Table of mean nearest-neighbour distance, density and formation energy for crystals of space group P3m1

Here we list 14 crystals of space group P3m1 together with their mean nearest-neighbour distance, density and formation energy. The values are results of PBE+D3(BJ) calculations that we run in VASP. The column for mean atomic mass comes from the formula alone.

```
crystal,mean nearest-neighbour distance (Å),density (g/cm³),mean atomic mass (u),formation energy (eV/atom)
TaBi2Se3,2.77,9.358,139.3,-0.255
Pt4Te3Se5,2.59,10.109,129.8,-0.361
CdHgAsI,2.70,6.288,128.7,-0.203
Mo2SbTe3,2.81,8.708,116.1,0.163
PdTeSe,2.61,8.094,104.3,-0.334
ZrNbW2Se8,2.59,7.710,98.6,-0.738
Ga3In5Te2Se2S4,2.58,5.061,82.8,-0.466
Sn3Te2S4,2.69,5.455,82.2,-0.326
Ga5In3Te2Se2S4,2.53,4.952,77.2,-0.472
NbReSeS3,2.45,6.804,75.7,-0.701
Hf2MoSnS8,2.51,5.582,69.0,-1.102
Nb4TeSeS6,2.50,5.394,64.2,-1.023
AlInAsP,2.47,4.277,61.9,-0.286
VAsH,2.07,5.587,42.3,0.022
```

The mean nearest-neighbour distance ranges from 2.07 Å for VAsH to 2.81 Å for Mo2SbTe3. As a rule, where the mean atomic mass is higher, the mean nearest-neighbour distance is larger too. Compare Pt4Te3Se5 with Sn3Te2S4: Pt4Te3Se5 has the higher mean atomic mass, 129.8 u against 82.2 u, while its mean nearest-neighbour distance of 2.59 Å is smaller than the 2.69 Å of Sn3Te2S4.